Results: substitution energy and maximum atomic spin moment for point defects in crystals that contain calcium

I used GPAW 26.7.0 with PBE to calculate the substitution energy and maximum atomic spin moment of the 13 point defects in crystals that contain calcium in this table.

```
crystal    crystal structure                                                               defect  substitution energy (eV)  max. spin moment of an atom (μB)
CaAl2Si2               P-3m1                                           Fe-doped, cell of 30 atoms                       0.8                              2.45
CaMnSi                P4/nmm                                           Ge-doped, cell of 24 atoms                       0.1                              2.10
CaCdF4                  R-3m                                           Au-doped, cell of 24 atoms                      10.0                              0.63
CaPdBr6                  R-3                                           Ir-doped, cell of 32 atoms                       0.0                              0.43
SrCaF4                P4/mmm                                           Bi-doped, cell of 24 atoms                       7.0                              0.33
CsCaCl3                 Cmmm  Bi-doped, −1.5% biaxial strain in the (110) plane, cell of 30 atoms                       6.0                              0.31
CaH2                    Pnma                                           Cu-doped, cell of 24 atoms                       3.1                              0.29
CaS                     R-3m   P-doped, +1.2% biaxial strain in the (111) plane, cell of 32 atoms                       3.4                              0.24
CaCeZr2O7               Imma                                           La-doped, cell of 44 atoms                       2.7                              0.24
CaWO4                 I4_1/a                                           Nb-doped, cell of 24 atoms                       0.9                              0.10
CaMgF4                P4/mmm                                           Na-doped, cell of 24 atoms                       6.5                              0.06
Ca2Ge                 I4/mmm   K-doped, +1.5% biaxial strain in the (001) plane, cell of 24 atoms                       1.8                              0.04
BaCaF4                  R-3m                                           Lu-doped, cell of 24 atoms                       1.6                              0.03
```

In this set, knowing the maximum atomic spin moment of a crystal tells me little about its substitution energy. Of all entries, Fe-doped CaAl2Si2 comes out with the largest maximum atomic spin moment (2.45 μB). The smallest maximum atomic spin moment is that of Lu-doped BaCaF4, at 0.03 μB.

The defects are neutral, and their energies are for atoms exchanged with the pure elements.